## Results for lattice parameter a, maximum zone-centre phonon frequency without LO shift and minimum optical phonon frequency of crystals of space group P6_3mc that contain selenium

For 8 crystals of space group P6_3mc that contain selenium, the lattice parameter a, maximum zone-centre phonon frequency without LO shift and minimum optical phonon frequency were calculated with SevenNet-l3i5 in SevenNet, and the results are collected in the following table.

```
crystal   a (Å)  max. phonon at Γ, no LO shift (cm⁻¹)  min. optical phonon at Γ (cm⁻¹)
Mg2SeS     4.14                                   368                               44
Zn2SeS     3.96                                   304                               42
ZnSe       4.05                                   214                               38
MgZnSe2    4.15                                   307                               35
Zn3Te2Se   4.27                                   195                               25
Mg3Te2Se   4.49                                   279                               25
Hg2SeS     4.34                                   236                               19
Cd3Te2Se   4.59                                   168                               18
```

- The values of the lattice parameter a extend from 3.96 Å, obtained for Zn2SeS, up to 4.59 Å, obtained for Cd3Te2Se.
- The lattice parameter a tends to be smaller where the minimum optical phonon frequency is higher.
- Comparison of Mg2SeS with Zn2SeS shows a departure from this pattern. The minimum optical phonon frequency of Mg2SeS is higher (44 cm⁻¹ compared with 42 cm⁻¹), whereas its lattice parameter a is larger (4.14 Å compared with 3.96 Å).
- Averaged over the 3 crystals that contain tellurium, the lattice parameter a amounts to 4.45 Å. For the rest of the table the corresponding mean is 4.13 Å.